### Crystals that contain silicon: calculated effective hole mass and estimated Vickers hardness

The effective hole mass and estimated Vickers hardness shown in the table for 12 crystals that contain silicon are not measured but computed, using PBEsol as implemented in Quantum ESPRESSO 7.5.

```
crystal  structure  hole mass (mₑ)  estimated Vickers hardness (GPa)
SiGe          R-3m           0.101                                 8
SiGe      wurtzite           0.171                                 9
SiGe         P-3m1           0.179                                 8
Si3Ge          R3m           0.184                                 9
GeSiC2       P-4m2           0.419                                25
SiSnC2        P3m1           0.469                                18
InSiCN        P3m1           0.531                                15
SiC           P3m1           0.568                                28
Si4SnC5       P3m1           0.594                                23
Si3SnC4      P-43m           0.598                                22
SiC         P6_3mc           0.626                                28
SiC       wurtzite           0.732                                28
```

- If we order the crystals by effective hole mass, we see that those with a larger effective hole mass mostly also have a higher estimated Vickers hardness, though not in every case.
- Compare InSiCN with GeSiC2: InSiCN has the larger effective hole mass, 0.531 mₑ against 0.419 mₑ, while its estimated Vickers hardness of 15 GPa is lower than the 25 GPa of GeSiC2.
- Averaged over the 8 crystals that contain carbon, the estimated Vickers hardness comes to 23 GPa. The remaining crystals give a mean of 8 GPa.